## Computed values of density and volume per atom for crystals of space group P3m1

The following table contains density and volume per atom for 14 crystals of space group P3m1. The values were calculated with the unnamed code at the PBE level. The mean atomic mass is not a result of the calculations but follows directly from the formula.

\begin{tabular}{lrrr}
\hline
crystal & density (g/cm³) & volume per atom (Å³) & mean atomic mass (u) \\
\hline
SiC5 & 3.34 & 7.30 & 15 \\
Si4C3 & 3.07 & 11.45 & 21 \\
AlSi2N & 2.61 & 15.44 & 24 \\
Zn3S5 & 3.31 & 22.33 & 45 \\
Al3BiO3 & 4.85 & 16.53 & 48 \\
GaB3As4 & 5.20 & 16.04 & 50 \\
FeCo4 & 8.89 & 10.90 & 58 \\
La3YO6 & 6.27 & 15.94 & 60 \\
NiCu3 & 6.57 & 15.76 & 62 \\
AlGa5As6 & 4.83 & 23.66 & 69 \\
Ta2AlN3 & 9.56 & 12.47 & 72 \\
ZnBe2Te3 & 5.18 & 24.93 & 78 \\
GaIn3Sb2N2 & 6.59 & 21.59 & 86 \\
GaIn3As4 & 5.27 & 28.14 & 89 \\
\hline
\end{tabular}

The density ranges from 2.61 g/cm³ for AlSi2N to 9.56 g/cm³ for Ta2AlN3. The density is mostly higher where the mean atomic mass is higher. An exception is formed by ZnBe2Te3 and FeCo4: the mean atomic mass of ZnBe2Te3 (78 u) is higher than that of FeCo4 (58 u), yet its density (5.18 g/cm³) is lower than that of FeCo4 (8.89 g/cm³). Although the atoms of ZnBe2Te3 are heavier on average than those of FeCo4, the density of ZnBe2Te3 is lower. More room is taken up per atom in ZnBe2Te3, 24.93 Å³ compared with 10.90 Å³, and density is the mean atomic mass divided by the volume per atom. For the 3 crystals that contain silicon, the density averages 3.01 g/cm³, whereas the remaining crystals average 6.05 g/cm³.

Slightly too low densities are usually obtained with PBE, since its volumes are slightly larger than measured.